**Calculated mean nearest-neighbour distance and density of crystals that contain palladium**

The 8 crystals that contain palladium in the table below are compared by their mean nearest-neighbour distance and density, which were computed with the unnamed code at the r2SCAN level. The mean atomic mass in the table is not a result of the calculations, since it follows directly from the chemical formula.

```
crystal,mean nearest-neighbour distance (Å),density (g/cm³),mean atomic mass (u)
HfPdSi2 (Pmc2_1),2.5066,8.649,85
Fe4Ni3PdB8 (Cm),1.9527,7.641,37
In6Pd (P4/mmm),2.9127,7.710,114
Y3Zn2Pd (P4/mmm),3.0477,6.293,84
K2PdC2 (P-3m1),2.1033,2.908,42
TiPdGe (half-Heusler),2.5622,7.275,76
PdSe (NiAs type),2.6431,8.369,93
Co3Pd2Si10 (C2/m),2.2978,5.417,45
```

There is a tendency in the table for a higher mean atomic mass to go together with a larger mean nearest-neighbour distance, even if not every crystal fits it. PdSe does not follow this trend, however: its mean atomic mass is higher than that of Y3Zn2Pd (93 u against 84 u), yet its mean nearest-neighbour distance, 2.6431 Å, is smaller than the 3.0477 Å of Y3Zn2Pd. The mean nearest-neighbour distance ranges from 1.9527 Å for Fe4Ni3PdB8, which has the smallest mean nearest-neighbour distance, up to 3.0477 Å for Y3Zn2Pd, which has the largest mean nearest-neighbour distance.